Below are minimum direct gap, effective electron mass and effective hole mass of 10 crystals that contain sulfur. We calculated them with SIESTA 5.4.2 at the PBEsol level. The mean atomic mass follows directly from each formula.

| crystal | mean atomic mass (u) | minimum direct gap (eV) | electron mass (mₑ) | hole mass (mₑ) |
|---|---|---|---|---|
| CdS (zinc blende) | 72.2 | 1.189 | 0.12 | 0.29 |
| ZnCd3SeS3 (R3m) | 72.2 | 1.194 | 0.12 | 0.30 |
| ZnCu2SiSe3S (P1) | 61.2 | 0.985 | 0.13 | 0.37 |
| MgCdSeS (P3m1) | 61.9 | 1.708 | 0.16 | 0.43 |
| Zn5CdS6 (R3m) | 52.6 | 1.737 | 0.17 | 0.57 |
| In2S3 (Cc) | 65.2 | 1.651 | 0.20 | 0.64 |
| NaBiS2 (P-6m2) | 74.0 | 1.684 | 0.23 | 0.72 |
| Na2CdSnS4 (I-42m) | 50.7 | 2.109 | 0.25 | 0.80 |
| ScZn2CuS4 (I-42m) | 45.9 | 2.086 | 0.70 | 1.09 |
| Li3PS4 (Pmn2_1) | 22.5 | 2.688 | 0.81 | 1.39 |

The minimum direct gap ranges from 0.985 eV for ZnCu2SiSe3S to 2.688 eV for Li3PS4. In this table, effective hole mass and minimum direct gap tend to rise together. An example against the trend: In2S3 has an effective hole mass of 0.64 mₑ, MgCdSeS one of 0.43 mₑ. The minimum direct gap of In2S3 is 1.651 eV, which is smaller than 1.708 eV for MgCdSeS. NaBiS2 and Zn5CdS6 are another exception. NaBiS2 has the larger effective hole mass, with 0.72 mₑ against 0.57 mₑ. Yet its minimum direct gap is smaller, with 1.684 eV against 1.737 eV.